We calculated the maximum atomic spin moment and defect formation energy of 9 iron vacancies with PBEsol, using VASP. The results are summarized in the table.

```
crystal,crystal structure,defect,max. spin moment of an atom (μB),defect formation energy (eV)
Ba3TiFe2O9,P-3m1,"Fe vacancy (site 3 of 3), cell of 29 atoms",2.252,4.276
AlFeBi2O6,R3,"Fe vacancy, cell of 39 atoms",3.112,3.355
Fe7Ru,Im-3m,"Fe vacancy (next to 8 Fe), cell of 31 atoms",2.391,2.576
TaFe2,cubic Laves,"Fe vacancy, cell of 23 atoms",1.363,2.476
FeNiB2,I-4m2,"Fe vacancy, cell of 31 atoms",0.938,1.895
Fe2Ni3Pt3,Pmm2,"Fe vacancy (site 1 of 2), cell of 31 atoms",3.040,1.578
Fe3P,I-4,"Fe vacancy (next to 10 Fe and 4 P), cell of 31 atoms",2.182,1.194
Fe2CoNi,P4/mmm,"Fe vacancy, cell of 31 atoms",2.701,1.153
Fe3Sn,Fm-3m,"Fe vacancy (next to 4 Fe and 4 Sn), cell of 31 atoms",2.562,0.159
```

Of all entries, the Fe vacancy in Fe3Sn shows the lowest defect formation energy, 0.159 eV, while the Fe vacancy in Ba3TiFe2O9 shows the highest, 4.276 eV. No clear trend links the defect formation energy to the maximum atomic spin moment in the data shown.